We calculated the gap between filled and empty levels and maximum atomic spin moment for 6 point defects in crystals that contain oxygen with LDA in GPAW 26.7.0, and the results are listed below. The crystal structures themselves come from an earlier relaxation with r2SCAN, a separate method.

\begin{tabular}{lrrrr}
\hline
crystal & crystal structure & defect & gap between filled and empty levels (eV) & max. spin moment of an atom (μB) \\
\hline
YTaGe2O8 & I-4m2 & Ge vacancy (site 2 of 2), cell of 35 atoms & 0.03 & 0.44 \\
MgScGaO4 & R3m & Ag-doped, cell of 28 atoms & 0.00 & 0.39 \\
GeO2 & P3\_121 & Zn-doped, cell of 27 atoms & 0.10 & 0.29 \\
K2TaSbO6 & P4/mmm & 16.7\% N & 0.00 & 0.28 \\
ZrO2 & P4\_2/nmc & W-doped, cell of 24 atoms & 0.43 & 1.33 \\
AlGaO3 & R32 & 12.5\% Zn & 0.00 & 0.11 \\
\hline
\end{tabular}

Crystals with a larger maximum atomic spin moment mostly have a larger gap between filled and empty levels as well. The Ge vacancy in YTaGe2O8 and Zn-doped GeO2 go against this. With 0.44 μB, the Ge vacancy in YTaGe2O8 has the larger maximum atomic spin moment (for Zn-doped GeO2 it is 0.29 μB), but the gap between filled and empty levels of the Ge vacancy in YTaGe2O8, 0.03 eV, is smaller than that of Zn-doped GeO2, 0.10 eV.